# Net spin moments per atom of crystals that contain nickel: calculated values

The table lists the net spin moments per atom of 6 crystals that contain nickel, calculated with WC in GPAW. Before these calculations, all structures had been relaxed with r2SCAN. The column for mean atomic mass follows directly from each formula and involves no calculation of the crystal.

```
crystal	net moment per atom (μB)	mean atomic mass (u)
Fe3Ni3Pt2 (P-4m2)	1.4	92
Co2NiRhRu (Cm)	0.6	76
ScNi5 (P6/mmm)	0.2	56
LuNi5 (P6/mmm)	0.2	78
Ni2PbO3 (Cmmm)	0.1	62
KNiF3 (cubic perovskite)	0.0	31
```

The net spin moment per atom and the mean atomic mass tend to rise together. Where the net spin moment per atom is larger, the mean atomic mass is mostly higher. Compare Co2NiRhRu and LuNi5. The net spin moment per atom is 0.6 μB for Co2NiRhRu and 0.2 μB for LuNi5, and the mean atomic mass is 76 u for Co2NiRhRu and 78 u for LuNi5. The crystal with the larger net spin moment per atom thus has the lower mean atomic mass, against the tendency. The net spin moment per atom ranges from 0.0 μB for KNiF3 to 1.4 μB for Fe3Ni3Pt2.